This table holds the volume per atom and density that I calculated for 8 crystals that contain indium. The calculations were done with MS2 in GPAW. The mean atomic mass is given by the formula and was not part of the calculations.

```
crystal,structure,mean atomic mass (u),volume per atom (Å³),density (g/cm³)
TaInPt,half-Heusler,163.62,19.7,13.8
In2Ag2Au,Aea2,128.47,20.5,10.4
AlIn3SbAs3,P3m1,89.75,28.2,5.3
InN,rock salt,64.41,12.5,8.6
GaInP2,R3m,61.62,23.1,4.4
ZnIn2S4,spinel,60.47,21.4,4.7
LiInC,half-Heusler,44.59,12.9,5.7
Al2Ga3InP3N3,P31m,42.74,16.1,4.4
```

- In most cases I see a higher density go along with a higher mean atomic mass.
- GaInP2 and LiInC are an exception. GaInP2 has the higher mean atomic mass (61.62 u against 44.59 u). Yet its density is lower, at 4.4 g/cm³ against 5.7 g/cm³.
- The volume per atom of GaInP2 is 23.1 Å³, that of LiInC is 12.9 Å³. Because density is mean atomic mass divided by this volume, the roomier packing of GaInP2 makes it the less dense crystal, even though its atoms are heavier.